# Ionisation energy and band gap of films with (11-20) faces: calculated values

For 16 films with (11-20) faces, the ionisation energy and band gap were computed at the LDA level with Quantum ESPRESSO. The values are given in the table. All calculations used structures previously relaxed with r2SCAN.

```
crystal,crystal structure,film,ionisation energy (eV),band gap (eV)
CsClO3(11-20),R3m,12.7 Å,6.598,5.2
Li2HCl(11-20),R-3m,11.6 Å,5.525,3.4
MgScGaO4(11-20),R3m,4.9 Å,5.893,3.0
Mg3Se2S(11-20),P3m1,8.3 Å,6.404,2.7
Zn2BeS3(11-20),P3m1,5.5 Å,6.420,2.4
AlInAsP(11-20),P3m1,8.2 Å,5.644,1.6
ScAl2InN4(11-20),P3m1,8.3 Å,5.063,1.4
SiSn(11-20),wurtzite,"8.5 Å, H-capped",4.888,1.4
HgPbS2(11-20),R3m,8.2 Å,5.440,1.3
Al3AsPN(11-20),P3m1,7.3 Å,5.473,1.2
Ca2BrN(11-20),R-3m,3.7 Å,3.329,1.1
Al3Ga2As5(11-20),R3m,8.0 Å,5.398,1.1
ZnHgTeSe(11-20),R3m,8.6 Å,5.535,0.8
Cs2O(11-20),R-3m,12.4 Å,2.477,0.7
AlInSbP(11-20),R3m,10.7 Å,5.206,0.7
GaHgSbTe(11-20),R3m,11.1 Å,4.976,0.5
```

Crystals with a larger band gap mostly showed a higher ionisation energy as well. The comparison of ScAl2InN4(11-20) with ZnHgTeSe(11-20) ran counter to this: a band gap of 1.4 eV against 0.8 eV came with an ionisation energy of 5.063 eV against 5.535 eV, so the ionisation energy of ScAl2InN4(11-20) was lower. SiSn(11-20) and Al3Ga2As5(11-20) also departed from the trend. Although the band gap of SiSn(11-20) (1.4 eV) was larger than that of Al3Ga2As5(11-20) (1.1 eV), the ionisation energy of SiSn(11-20) was lower, at 4.888 eV compared with 5.398 eV. For the 3 crystals that contain sulfur, the mean ionisation energy came to 6.088 eV. For the remaining crystals it came to 5.077 eV.